This table holds calculated band gap, net spin moment per atom, formation energy and volume per atom for 6 crystals that contain oxygen. The method is r2SCAN, the unnamed program.

```
crystal    structure  band gap (eV)  net moment per atom (μB)  formation energy (eV/atom)  volume per atom (Å³)
ScVB2O6          R-3            1.0                      0.20                     -2.9525                   9.5
Ce2CuO4       I4/mmm            0.0                      0.20                     -2.9533                  13.4
Ba2ScRuO6      Fm-3m            0.7                      0.30                     -2.7681                  13.5
Ba2LaRuO6        R-3            1.0                      0.30                     -2.6537                  15.7
GdSiO           R-3m            0.7                      0.00                     -2.2945                  17.8
NdSiO           R-3m            0.0                      0.00                     -2.2791                  18.8
```

As a rule, where the volume per atom is larger, the formation energy is higher too. Exceptions exist. For Ce2CuO4, the volume per atom is 13.4 Å³ and the formation energy -2.9533 eV/atom, for ScVB2O6 they are 9.5 Å³ and -2.9525 eV/atom, so the volume per atom of Ce2CuO4 is larger while its formation energy is lower. Not all of these crystals need be makeable, and calculations of this kind cannot tell. Some exist only on paper.